## On the density and mean nearest-neighbour distance of elemental crystals

The density and mean nearest-neighbour distance of 10 elemental crystals were calculated with PET-OMat-S by means of UPET. The values are reported in the table below.

| crystal | structure | density (g/cm³) | mean nearest-neighbour distance (Å) |
|---|---|---|---|
| In | R-3m | 6.9 | 3.38 |
| Li | R-3m | 0.6 | 3.05 |
| Ag | C2/m | 10.0 | 2.93 |
| Hf | Ibam | 13.1 | 3.02 |
| In | Pm-3m | 6.3 | 3.12 |
| Al | Ia-3d | 1.9 | 2.56 |
| Sn | Pm-3m | 6.7 | 3.09 |
| Ac | fcc | 8.3 | 4.01 |
| Te | Pm-3m | 6.4 | 3.20 |
| Nb | fcc | 8.1 | 2.99 |

The largest mean nearest-neighbour distance in the table is found for Ac (4.01 Å), and the smallest mean nearest-neighbour distance for Al (2.56 Å). The values of the density are scattered without apparent order when they are set against the mean nearest-neighbour distance.